We used GPAW 26.7.0 with HSE06@PBE to calculate the band gaps of 9 crystals of space group R-3 that contain oxygen. The table shows the values. Before these calculations, the structures were relaxed with PBEsol. The mean atomic mass needs no calculation. It follows from the formula.

```
crystal,mean atomic mass (u),band gap (eV)
La4Hf3O12,67.5,6.182
NaNbO3,32.8,6.128
CaSnB2O6,27.6,5.803
Mg6WSO12,27.7,5.014
LuInO3,67.6,4.598
LaZn2SbO6,48.7,4.571
TaHO3,46.0,4.417
LaCd2SbO6,58.1,3.425
LiBiO3,52.8,2.626
```

In this set, the band gap does not follow the mean atomic mass in any clear way.